Calculated electron affinity and minimum direct gap of films that contain hydrogen

The table below lists the electron affinity and minimum direct gap of 12 films that contain hydrogen. All values were calculated with HSE06@PBE in GPAW. The crystal structures used here were relaxed beforehand with PBE.

```json
[
  {"crystal": "CsRbH2(11-20)", "crystal structure": "R-3m", "film": "8.8 Å", "electron affinity (eV)": 0.8, "minimum direct gap (eV)": 3.0},
  {"crystal": "Cs3HBr2(11-20)", "crystal structure": "P-6m2", "film": "7.3 Å", "electron affinity (eV)": 1.1, "minimum direct gap (eV)": 3.1},
  {"crystal": "InHO2(100)", "crystal structure": "Pmn2_1", "film": "16.7 Å", "electron affinity (eV)": 4.7, "minimum direct gap (eV)": 3.1},
  {"crystal": "SrH2(311)", "crystal structure": "fluorite", "film": "10.6 Å", "electron affinity (eV)": 1.7, "minimum direct gap (eV)": 3.3},
  {"crystal": "CaHCl(11-20)", "crystal structure": "P6_3/mmc", "film": "5.8 Å", "electron affinity (eV)": 1.1, "minimum direct gap (eV)": 4.2},
  {"crystal": "CaH2(100)", "crystal structure": "Pnma", "film": "5.9 Å", "electron affinity (eV)": 1.7, "minimum direct gap (eV)": 4.4},
  {"crystal": "AlH3(010)", "crystal structure": "Pnnm", "film": "3.7 Å", "electron affinity (eV)": 2.5, "minimum direct gap (eV)": 4.5},
  {"crystal": "Na3HF2(001)", "crystal structure": "C2/m", "film": "12.7 Å", "electron affinity (eV)": 0.7, "minimum direct gap (eV)": 4.7},
  {"crystal": "MgH2(001)", "crystal structure": "rutile", "film": "15.0 Å", "electron affinity (eV)": 1.7, "minimum direct gap (eV)": 5.1},
  {"crystal": "CaHF(110)", "crystal structure": "half-Heusler", "film": "7.7 Å", "electron affinity (eV)": 0.8, "minimum direct gap (eV)": 5.3},
  {"crystal": "Ca2HF3(111)", "crystal structure": "–", "film": "13 Å, H at the surface", "electron affinity (eV)": 1.1, "minimum direct gap (eV)": 6.4},
  {"crystal": "LiHF2(11-20)", "crystal structure": "R-3m", "film": "6.1 Å", "electron affinity (eV)": 1.1, "minimum direct gap (eV)": 9.7}
]
```

The minimum direct gap ranges from 3.0 eV for CsRbH2(11-20) to 9.7 eV for LiHF2(11-20). Knowing the minimum direct gap of a crystal in this set says little about its electron affinity. If only the 4 crystals that contain fluorine are considered, the mean minimum direct gap is 6.5 eV. The remaining crystals give a mean of 3.8 eV.